### Films that contain silicon: work function and density of states near the Fermi level from calculation

The table below lists the work function and density of states near the Fermi level of 9 films that contain silicon, all calculated with AM05 in SIESTA. The geometries used here come from an earlier relaxation with PBEsol.

| crystal | crystal structure | film | work function (eV) | DOS within 0.2 eV of the Fermi level (states/eV per atom) |
|---|---|---|---|---|
| HfTiSi4(110) | F222 | 8.5 Å | 3.755 | 0.59 |
| TiVSi4(110) | F222 | 4.0 Å | 3.728 | 0.67 |
| Pt2SiGe(001) | – | 7 Å, Ge at the surface | 4.695 | 0.36 |
| Nb4CoSi(101) | P4/mcc | 3.9 Å | 3.862 | 1.07 |
| Ba2SiGe(010) | Amm2 | 7.5 Å | 1.946 | 0.80 |
| Sr5Si8Ge2(001) | – | 8 Å, Ge at the surface | 3.257 | 0.61 |
| NiPtSi2(010) | Pmc2_1 | 11.6 Å | 4.498 | 0.48 |
| TiPdSi2(010) | Pmc2_1 | 14.3 Å | 4.502 | 0.59 |
| Pt4Si2GeSn(001) | – | 7 Å, Sn at the surface | 4.505 | 0.36 |

The 3 crystals that contain platinum have a mean density of states near the Fermi level of 0.40 states/eV per atom, compared with 0.72 states/eV per atom for the rest. There is a general tendency for the work function to be smaller where the density of states near the Fermi level is higher. One deviation concerns Nb4CoSi(101) and Sr5Si8Ge2(001), where the density of states near the Fermi level is higher for Nb4CoSi(101) (1.07 states/eV per atom, compared with 0.61 states/eV per atom for Sr5Si8Ge2(001)) but the work function of Nb4CoSi(101) (3.862 eV) is larger than that of Sr5Si8Ge2(001) (3.257 eV).